This table collects calculated gap between filled and empty levels, maximum shift of a host atom and defect formation energy for 10 oxygen vacancies. The calculations were carried out in the unnamed code with r2SCAN.

| crystal | crystal structure | defect | gap between filled and empty levels (eV) | max. shift of a host atom (Å) | defect formation energy (eV) |
|---|---|---|---|---|---|
| Si3GeO8 | C2 | O vacancy (site 3 of 4), cell of 23 atoms | 5.3 | 0.825 | 5.44 |
| Mg2ZnCdO4 | P4/mmm | O vacancy (next to 2 Cd and 4 Mg), cell of 31 atoms | 1.7 | 0.650 | 4.48 |
| K3NbO8 | I-42m | O vacancy (5-fold site), cell of 23 atoms | 3.2 | 0.610 | -0.12 |
| SiGe3O8 | C2 | O vacancy (site 3 of 4), cell of 23 atoms | 4.6 | 0.509 | 4.23 |
| Na2MoO4 | spinel | O vacancy, cell of 27 atoms | 1.8 | 0.327 | 5.30 |
| Li3AsO4 | Pmn2_1 | O vacancy (site 1 of 3), cell of 31 atoms | 4.1 | 0.292 | 3.47 |
| ZnO | P4_2/mnm | O vacancy, +3% biaxial strain in the (001) plane, cell of 31 atoms | 1.9 | 0.235 | 4.23 |
| K2TaNbO6 | P4/mmm | O vacancy (next to 2 Nb), cell of 29 atoms | 0.0 | 0.182 | 5.87 |
| WO3 | P6/mmm | O vacancy (site 2 of 2), cell of 23 atoms | 0.0 | 0.107 | 1.32 |
| HfO2 | Pca2_1 | O vacancy (3-fold site), cell of 23 atoms | 1.6 | 0.070 | 6.86 |

The maximum shift of a host atom ranges from 0.070 Å for the O vacancy in HfO2 up to 0.825 Å for the O vacancy in Si3GeO8. Broadly speaking, the gap between filled and empty levels and the maximum shift of a host atom rise together, though there are some exceptions. The O vacancy in Li3AsO4 and the O vacancy in Mg2ZnCdO4 are a case where the tendency fails, since the O vacancy in Li3AsO4 has the larger gap between filled and empty levels (4.1 eV compared with 1.7 eV) but a maximum shift of a host atom that is smaller (0.292 Å compared with 0.650 Å).